### Table of volume per atom and density: crystals of space group P-6m2

Values: volume per atom and density of 11 crystals of space group P-6m2, obtained from rev-vdW-DF2 calculations run in VASP 6.6.1.

| crystal | volume per atom (Å³) | density (g/cm³) |
|---|---|---|
| TaW3Se8 | 20.96 | 9.007 |
| TaTlSe4 | 23.83 | 8.143 |
| WSnTe2S2 | 23.77 | 7.241 |
| TiWTe2S2 | 21.56 | 7.073 |
| GePbC2 | 18.05 | 6.987 |
| ScNi6AsP3 | 12.40 | 6.879 |
| TaAlSe4 | 22.11 | 6.556 |
| TiMoSe4 | 21.12 | 6.023 |
| CdPbS2 | 31.46 | 5.063 |
| MgPbSe2 | 33.33 | 4.851 |
| SnC11 | 11.26 | 3.082 |

At the extremes of density stand TaW3Se8 with 9.007 g/cm³ and SnC11 with 3.082 g/cm³. The density does not follow the volume per atom in any clear way here. Density in g/cm³ equals 1.6605 times the mean atomic mass in u divided by the volume per atom in Å³. The 3 crystals that contain tantalum average 7.902 g/cm³ in density, the others 5.900 g/cm³.